Change in volume per atom, distance to the site's neighbours and gap between filled and empty levels of point defects in crystals that contain oxygen

For 12 point defects in crystals that contain oxygen I have put together the change in volume per atom, distance to the site's neighbours and gap between filled and empty levels below. None of these numbers are measured. They come from r2SCAN calculations run in the unnamed code.

| crystal | crystal structure | defect | change in volume (%) | mean distance to neighbours (Å) | gap between filled and empty levels (eV) |
|---|---|---|---|---|---|
| LiNbO3 | R3c | H-doped, cell of 40 atoms | 0.21 | 2.17 | 0.0 |
| YAlO3 | Pnma | Cd-doped, cell of 40 atoms | 4.27 | 2.14 | 0.1 |
| Li2PdO2 | Immm | N-doped, cell of 45 atoms | 0.51 | 2.04 | 1.0 |
| Mg2ZnCdO4 | Pmm2 | Bi-doped, cell of 32 atoms | 5.71 | 2.40 | 0.0 |
| Na2MgC2O6 | R-3 | N-doped, cell of 44 atoms | 0.75 | 1.31 | 2.4 |
| PbO2 | Pa-3 | Bi-doped, cell of 48 atoms | 0.41 | 2.14 | 0.0 |
| LaAlO3 | R-3c | 25% P | 10.18 | 2.14 | 2.8 |
| AlAgO2 | R-3m | P-doped, cell of 52 atoms | 2.94 | 2.34 | 0.0 |
| LuVO4 | I4_1/a | 6.25% Se | 6.61 | 2.25 | 1.3 |
| ZrSiO4 | I4_1/a | Ge-doped, cell of 48 atoms | 0.82 | 1.75 | 4.7 |
| GeSnO4 | P2/c | Cl-doped, cell of 24 atoms | 7.67 | 2.36 | 0.0 |
| NbVO5 | Cm | Ta-doped, cell of 28 atoms | -0.39 | 2.00 | 2.1 |

The distance to the site's neighbours ranges from 1.31 Å for N-doped Na2MgC2O6 up to 2.40 Å for Bi-doped Mg2ZnCdO4. On the whole, the distance to the site's neighbours goes down as the gap between filled and empty levels goes up: where the gap between filled and empty levels is larger, the distance to the site's neighbours is mostly smaller. The tendency does not hold for LuVO4 with 6.25% Se and Bi-doped PbO2. Although LuVO4 with 6.25% Se has a larger gap between filled and empty levels (1.3 eV against 0.0 eV), its distance to the site's neighbours (2.25 Å) is larger than that of Bi-doped PbO2 (2.14 Å).